**Computed density of states near the Fermi level, Fermi velocity and mean nearest-neighbour distance of selected crystals that contain copper**

The density of states near the Fermi level, Fermi velocity and mean nearest-neighbour distance of 9 crystals that contain copper were calculated with optB88-vdW, using SIESTA, and are collected in the table.

| crystal | structure | DOS within 0.2 eV of the Fermi level (states/eV per atom) | mean Fermi velocity (×10⁵ m/s) | mean nearest-neighbour distance (Å) |
|---|---|---|---|---|
| TiCu2Mo | P4mm | 1.071 | 2.2 | 2.6170 |
| TiAlCu2 | P4mm | 0.632 | 3.8 | 2.5646 |
| LaCu2 | P6/mmm | 0.621 | 5.4 | 2.7118 |
| Cu2Pt | CdI2 type | 0.354 | 8.4 | 2.5781 |
| AlCuAg | P3m1 | 0.299 | 9.7 | 2.6400 |
| MgCu | CsCl type | 0.295 | 11.8 | 2.7185 |
| CdCu | CsCl type | 0.261 | 14.2 | 2.7611 |
| ZnCu | CsCl type | 0.244 | 13.8 | 2.5590 |
| SrCuO2 | P4/mmm | 0.191 | 6.5 | 2.1449 |

With 1.071 states/eV per atom, TiCu2Mo shows the highest density of states near the Fermi level of the crystals listed, whereas SrCuO2 shows the lowest density of states near the Fermi level, 0.191 states/eV per atom. A higher density of states near the Fermi level generally goes with a lower Fermi velocity in this set. Comparing MgCu with SrCuO2 gives a counterexample. The density of states near the Fermi level of MgCu (0.295 states/eV per atom) exceeds that of SrCuO2 (0.191 states/eV per atom), while the Fermi velocity of MgCu (11.8 ×10⁵ m/s) is higher than that of SrCuO2 (6.5 ×10⁵ m/s).